## Effective hole mass, mean nearest-neighbour distance and band gap of crystals of four elements

Calculations with PBEsol in VASP 6.6.1 were carried out for 7 crystals of four elements, and the resulting effective hole mass, mean nearest-neighbour distance and band gap are tabulated below. Mean atomic masses are taken from the chemical formula and are not results of the calculations.

```
crystal,structure,mean atomic mass (u),hole mass (mₑ),mean nearest-neighbour distance (Å),band gap (eV)
ScAl2GaN4,P4mm,28,0.296,2.01,0.648
Sc2In3B3N8,Pm,36,0.586,1.79,0.913
ZrHfTi2O8,Cmm2,41,2.357,1.97,2.316
Y3Ga3In2N8,Cm,51,1.385,2.19,1.129
Ga6SbAsP4,Cm,62,0.146,2.38,0.737
Zr2Pb4Sb2O13,Imm2,70,0.889,2.08,1.500
Tl3SeO4F,I4/mcm,86,0.848,2.16,2.680
```

Tl3SeO4F has the largest band gap of the table, 2.680 eV, and ScAl2GaN4 the smallest, 0.648 eV. Where the band gap is larger, the effective hole mass is usually larger too. This does not hold for Tl3SeO4F and Y3Ga3In2N8. The band gap of Tl3SeO4F is larger, 2.680 eV against 1.129 eV, while its effective hole mass is smaller, 0.848 mₑ against 1.385 mₑ.

Band gaps calculated with PBEsol are usually smaller than measured ones.